## Crystals of two elements compared by mean nearest-neighbour distance, formation energy and density

VASP 6.6.1 calculations at the PBEsol level gave the mean nearest-neighbour distance, formation energy and density of 11 crystals of two elements shown in the table. The column of mean atomic mass is derived from the formula of each crystal rather than calculated.

```json
[
  {"crystal": "CaCl2 (fluorite)", "mean atomic mass (u)": 36.99, "mean nearest-neighbour distance (Å)": 2.87, "formation energy (eV/atom)": -2.4219, "density (g/cm³)": 2.5},
  {"crystal": "InSb (I-4m2)", "mean atomic mass (u)": 118.29, "mean nearest-neighbour distance (Å)": 3.03, "formation energy (eV/atom)": -0.0233, "density (g/cm³)": 7.3},
  {"crystal": "InTe (CsCl type)", "mean atomic mass (u)": 121.21, "mean nearest-neighbour distance (Å)": 3.28, "formation energy (eV/atom)": -0.0983, "density (g/cm³)": 7.4},
  {"crystal": "AgPt (Pm)", "mean atomic mass (u)": 151.48, "mean nearest-neighbour distance (Å)": 2.77, "formation energy (eV/atom)": -0.0073, "density (g/cm³)": 16.1},
  {"crystal": "MoN (P-62m)", "mean atomic mass (u)": 54.98, "mean nearest-neighbour distance (Å)": 2.02, "formation energy (eV/atom)": -0.4054, "density (g/cm³)": 8.6},
  {"crystal": "SiGe3 (Cmcm)", "mean atomic mass (u)": 61.49, "mean nearest-neighbour distance (Å)": 2.41, "formation energy (eV/atom)": 0.0137, "density (g/cm³)": 4.6},
  {"crystal": "TiZn2 (I4/mmm)", "mean atomic mass (u)": 59.54, "mean nearest-neighbour distance (Å)": 2.66, "formation energy (eV/atom)": -0.1997, "density (g/cm³)": 6.9},
  {"crystal": "MgIn3 (Cmmm)", "mean atomic mass (u)": 92.19, "mean nearest-neighbour distance (Å)": 3.21, "formation energy (eV/atom)": -0.0585, "density (g/cm³)": 6.4},
  {"crystal": "Sn7C (P3m1)", "mean atomic mass (u)": 105.37, "mean nearest-neighbour distance (Å)": 2.59, "formation energy (eV/atom)": 0.4803, "density (g/cm³)": 5.9},
  {"crystal": "V2N3 (P-3m1)", "mean atomic mass (u)": 28.78, "mean nearest-neighbour distance (Å)": 1.74, "formation energy (eV/atom)": -1.0073, "density (g/cm³)": 5.8},
  {"crystal": "Nb3Au (Pm-3n)", "mean atomic mass (u)": 118.92, "mean nearest-neighbour distance (Å)": 2.67, "formation energy (eV/atom)": -0.1381, "density (g/cm³)": 11.3}
]
```

With 16.1 g/cm³, AgPt has the highest density in the table, while CaCl2 has the lowest, 2.5 g/cm³. There is a tendency for the density to be higher in crystals whose mean atomic mass is higher. Sn7C has a higher mean atomic mass than MoN (105.37 u against 54.98 u), but its density is lower (5.9 g/cm³ against 8.6 g/cm³). Density is mean atomic mass over volume per atom. The atoms of Sn7C are heavier than those of MoN, but the volume per atom of Sn7C (29.780 Å³ against 10.604 Å³) is larger by a greater factor, so Sn7C is less dense.